In this experiment 13 crystals that contain boron were calculated with PBEsol in VASP 6.6.1, and their mean nearest-neighbour distance, basal-plane Drude plasma energy and basal-plane product of resistivity and mean free path are set out below.

```json
[
  {"crystal": "Ag2BC2", "structure": "I4/mmm", "mean nearest-neighbour distance (Å)": 1.76, "basal-plane Drude plasma energy (eV)": 5.7, "basal-plane product of resistivity and mean free path (×10⁻¹⁶ Ω m²)": 8.422},
  {"crystal": "HfNbB2", "structure": "R-3m", "mean nearest-neighbour distance (Å)": 2.32, "basal-plane Drude plasma energy (eV)": 6.1, "basal-plane product of resistivity and mean free path (×10⁻¹⁶ Ω m²)": 9.464},
  {"crystal": "Sc2BC2", "structure": "I4/mmm", "mean nearest-neighbour distance (Å)": 1.78, "basal-plane Drude plasma energy (eV)": 3.1, "basal-plane product of resistivity and mean free path (×10⁻¹⁶ Ω m²)": 18.929},
  {"crystal": "YNi2GeB2", "structure": "I4/mmm", "mean nearest-neighbour distance (Å)": 2.15, "basal-plane Drude plasma energy (eV)": 4.7, "basal-plane product of resistivity and mean free path (×10⁻¹⁶ Ω m²)": 13.406},
  {"crystal": "YAg2B2C", "structure": "I4/mmm", "mean nearest-neighbour distance (Å)": 1.95, "basal-plane Drude plasma energy (eV)": 5.1, "basal-plane product of resistivity and mean free path (×10⁻¹⁶ Ω m²)": 13.657},
  {"crystal": "VB2", "structure": "R-3m", "mean nearest-neighbour distance (Å)": 1.87, "basal-plane Drude plasma energy (eV)": 1.7, "basal-plane product of resistivity and mean free path (×10⁻¹⁶ Ω m²)": 48.194},
  {"crystal": "LuAu2B2C", "structure": "I4/mmm", "mean nearest-neighbour distance (Å)": 1.94, "basal-plane Drude plasma energy (eV)": 5.2, "basal-plane product of resistivity and mean free path (×10⁻¹⁶ Ω m²)": 14.018},
  {"crystal": "YPd2B2C", "structure": "I4/mmm", "mean nearest-neighbour distance (Å)": 1.92, "basal-plane Drude plasma energy (eV)": 4.9, "basal-plane product of resistivity and mean free path (×10⁻¹⁶ Ω m²)": 10.791},
  {"crystal": "ScB2", "structure": "P6/mmm", "mean nearest-neighbour distance (Å)": 2.04, "basal-plane Drude plasma energy (eV)": 5.8, "basal-plane product of resistivity and mean free path (×10⁻¹⁶ Ω m²)": 9.063},
  {"crystal": "MoB", "structure": "WC type", "mean nearest-neighbour distance (Å)": 2.26, "basal-plane Drude plasma energy (eV)": 6.4, "basal-plane product of resistivity and mean free path (×10⁻¹⁶ Ω m²)": 6.441},
  {"crystal": "LaRh3B2", "structure": "P6/mmm", "mean nearest-neighbour distance (Å)": 2.37, "basal-plane Drude plasma energy (eV)": 3.4, "basal-plane product of resistivity and mean free path (×10⁻¹⁶ Ω m²)": 21.707},
  {"crystal": "YB2", "structure": "P6/mmm", "mean nearest-neighbour distance (Å)": 2.16, "basal-plane Drude plasma energy (eV)": 5.5, "basal-plane product of resistivity and mean free path (×10⁻¹⁶ Ω m²)": 10.181},
  {"crystal": "TiTaB2", "structure": "P4/mmm", "mean nearest-neighbour distance (Å)": 2.26, "basal-plane Drude plasma energy (eV)": 6.3, "basal-plane product of resistivity and mean free path (×10⁻¹⁶ Ω m²)": 9.076}
]
```

VB2 shows the largest basal-plane product of resistivity and mean free path in the table (48.194 ×10⁻¹⁶ Ω m²), MoB the smallest (6.441 ×10⁻¹⁶ Ω m²). On the whole, the basal-plane product of resistivity and mean free path is smaller where the basal-plane Drude plasma energy is higher. An exception is HfNbB2: its basal-plane Drude plasma energy is higher than that of Ag2BC2 (6.1 eV against 5.7 eV), yet its basal-plane product of resistivity and mean free path is larger (9.464 ×10⁻¹⁶ Ω m² against 8.422 ×10⁻¹⁶ Ω m²).